# Table of Poisson's ratio and volume per atom for crystals of space group Pm-3m that contain bismuth

The table lists 6 crystals of space group Pm-3m that contain bismuth. For each, it gives the Poisson's ratio and volume per atom. The values were calculated with PBEsol in Quantum ESPRESSO.

| crystal | Poisson's ratio | volume per atom (Å³) |
|---|---|---|
| Sc4BiSb3 | 0.281 | 24.871 |
| Sr3BiAs | 0.225 | 38.787 |
| Sc4Bi3Sb | 0.283 | 25.765 |
| La4Bi3Sb | 0.273 | 34.720 |
| Bi | 0.351 | 33.510 |
| La4BiSb3 | 0.272 | 33.897 |

- The highest Poisson's ratio belonged to Bi. It came to 0.351. The lowest belonged to Sr3BiAs, at 0.225.
- We saw a tendency in the table. Where the volume per atom was larger, the Poisson's ratio was mostly lower.
- Bi went against this. Its volume per atom was larger than that of Sc4BiSb3 (33.510 Å³ against 24.871 Å³). Yet its Poisson's ratio was higher: 0.351 against 0.281.
- Compare Bi with La4BiSb3. Their volume per atom values were close, 33.510 Å³ and 33.897 Å³. Their Poisson's ratio values, 0.351 and 0.272, were clearly apart.